## Values of minimum optical phonon frequency and maximum zone-centre phonon frequency without LO shift across crystals of space group P3m1

The table below holds the minimum optical phonon frequency and maximum zone-centre phonon frequency without LO shift of 8 crystals of space group P3m1, obtained from PET-MAD-S 1.6 calculations performed in UPET 0.3.1.

```json
[
  {"crystal": "YSc4BN6", "min. optical phonon at Γ (cm⁻¹)": -353, "max. phonon at Γ, no LO shift (cm⁻¹)": 1181.4},
  {"crystal": "AlIn4BN6", "min. optical phonon at Γ (cm⁻¹)": -238, "max. phonon at Γ, no LO shift (cm⁻¹)": 1199.1},
  {"crystal": "Zn5CdTe5S", "min. optical phonon at Γ (cm⁻¹)": 24, "max. phonon at Γ, no LO shift (cm⁻¹)": 303.3},
  {"crystal": "AgAuPdSn2", "min. optical phonon at Γ (cm⁻¹)": 36, "max. phonon at Γ, no LO shift (cm⁻¹)": 164.3},
  {"crystal": "InAlSb2", "min. optical phonon at Γ (cm⁻¹)": 41, "max. phonon at Γ, no LO shift (cm⁻¹)": 310.1},
  {"crystal": "Al5In2BN8", "min. optical phonon at Γ (cm⁻¹)": 49, "max. phonon at Γ, no LO shift (cm⁻¹)": 1156.3},
  {"crystal": "HgGeN2", "min. optical phonon at Γ (cm⁻¹)": 56, "max. phonon at Γ, no LO shift (cm⁻¹)": 844.0},
  {"crystal": "BaAlGeH", "min. optical phonon at Γ (cm⁻¹)": 113, "max. phonon at Γ, no LO shift (cm⁻¹)": 1313.5}
]
```

At the extremes of minimum optical phonon frequency lie BaAlGeH, with 113 cm⁻¹, and YSc4BN6, with −353 cm⁻¹. The maximum zone-centre phonon frequency without LO shift and the minimum optical phonon frequency show no clear relation in this table. In the table of phonon frequencies, a negative value represents an imaginary frequency. Such a mode shows that the structure is unstable in the given form.